## Computed effective hole mass, elastic constant C44 and formation energy of crystals that contain sulfur

We calculated effective hole mass, elastic constant C44 and formation energy for 9 crystals that contain sulfur with r2SCAN in GPAW, and the results are collected in the table below.

| crystal | hole mass (mₑ) | C44 (GPa) | formation energy (eV/atom) |
|---|---|---|---|
| CdS (wurtzite) | 0.4 | 15 | −0.822 |
| ZnHgSeS (P3m1) | 0.2 | 17 | −0.564 |
| ZnCdSeS (P3m1) | 0.4 | 18 | −0.819 |
| Zn2Hg2SeS3 (P3m1) | 0.3 | 19 | −0.563 |
| AgGaS2 (I-42d) | 0.5 | 22 | −0.643 |
| LaTlS2 (R-3m) | 0.4 | 23 | −1.763 |
| NaCuS (P4/nmm) | 0.5 | 29 | −0.776 |
| ZnIn2S4 (P-42m) | 0.5 | 35 | −0.842 |
| Li2S (antifluorite) | 0.8 | 35 | −1.512 |

Crystals that contain selenium (3 of them) average 18 GPa in elastic constant C44, compared with 26 GPa for the remainder. Sorting by elastic constant C44 mostly sorts by effective hole mass as well: crystals with a higher elastic constant C44 generally show a larger effective hole mass. Zn2Hg2SeS3 goes against this: its elastic constant C44 is higher than that of CdS (19 GPa against 15 GPa), yet its effective hole mass is smaller (0.3 mₑ against 0.4 mₑ). Whether all of these crystals can be made is not something these calculations reveal, and some of them have only been described on paper.